In the table that follows, each of 6 selenium-doped crystals that contain oxygen is listed with its gap between filled and empty levels, change in volume per atom and distance to the site's neighbours, as calculated in the unnamed plane-wave code with HSE06.

| crystal | crystal structure | defect | gap between filled and empty levels (eV) | change in volume (%) | mean distance to neighbours (Å) |
|---|---|---|---|---|---|
| CaGe2O5 | Pbam | Se-doped, cell of 32 atoms | 2.6 | 6.144 | 2.30 |
| Sc2Ge2O7 | C2/m | Se-doped, cell of 33 atoms | 4.7 | 2.497 | 2.21 |
| TaBiO4 | P-1 | Se-doped, cell of 24 atoms | 3.1 | 5.881 | 2.57 |
| Y2O3 | P-3m1 | Se-doped, cell of 45 atoms | 4.9 | 3.651 | 2.75 |
| MgTa2O6 | P4_2/mnm | Se-doped, cell of 36 atoms | 3.5 | 3.970 | 2.46 |
| TaGaO4 | P2/c | Se-doped, cell of 24 atoms | 3.1 | 6.553 | 2.40 |

As a rule, though not without exceptions, a larger change in volume per atom goes together with a smaller gap between filled and empty levels in this table. One exception is Se-doped Y2O3 compared with Se-doped Sc2Ge2O7. Its change in volume per atom of 3.651 % exceeds the 2.497 % of Se-doped Sc2Ge2O7, while its gap between filled and empty levels of 4.9 eV is larger than the 4.7 eV of Se-doped Sc2Ge2O7.